# Point defects in crystals that contain magnesium, with change in volume per atom, distance to the site's neighbours and maximum gap near the Fermi level

This table holds calculated change in volume per atom, distance to the site's neighbours and maximum gap near the Fermi level for 11 point defects in crystals that contain magnesium. The method is PBEsol, and the program is the unnamed code.

| crystal | crystal structure | defect | change in volume (%) | mean distance to neighbours (Å) | max. gap near the Fermi level (eV) |
|---|---|---|---|---|---|
| MgZn2O3 | I-4m2 | Y-doped, −2.4% biaxial strain in the (001) plane, cell of 30 atoms | 2.6 | 2.124 | 1.295 |
| Mg2ZnO3 | P-3m1 | Cu-doped, cell of 48 atoms | 0.0 | 2.124 | 1.324 |
| MgGeO3 | R-3 | S-doped, cell of 40 atoms | 3.8 | 2.260 | 2.976 |
| MgCN2 | R-3m | In-doped, cell of 64 atoms | 1.8 | 2.372 | 2.210 |
| MgZn2Te3 | Cm | 16.7% Al | 0.1 | 2.649 | 1.258 |
| MgSiN2 | Pna2_1 | Sb-doped, cell of 32 atoms | 3.5 | 2.399 | 0.948 |
| MgH2SeO5 | C2/c | Ga-doped, cell of 36 atoms | 0.2 | 2.035 | 2.972 |
| MgSiP2 | I-42d | Ga-doped, cell of 64 atoms | 0.4 | 2.340 | 1.106 |
| Mg3Sb2 | P-3m1 | Ag-doped, −1.5% biaxial strain in the (0001) plane, cell of 45 atoms | -0.5 | 3.025 | 0.209 |
| Mg2PN3 | Cmc2_1 | 25% As | 2.7 | 1.789 | 3.254 |
| Mg3Zn2O5 | R-3m | Al-doped, cell of 40 atoms | 0.7 | 1.975 | 2.314 |

Crystals with a larger maximum gap near the Fermi level mostly have a smaller distance to the site's neighbours. Compare S-doped MgGeO3 and Al-doped Mg3Zn2O5. The maximum gap near the Fermi level of S-doped MgGeO3 is larger, 2.976 eV against 2.314 eV, but its distance to the site's neighbours is larger: 2.260 Å against 1.975 Å. Split the table: 5 crystals contain oxygen. Their mean distance to the site's neighbours is 2.104 Å, against 2.429 Å for the rest. The distance to the site's neighbours ranges from 1.789 Å for Mg2PN3 with 25% As up to 3.025 Å for Ag-doped Mg3Sb2.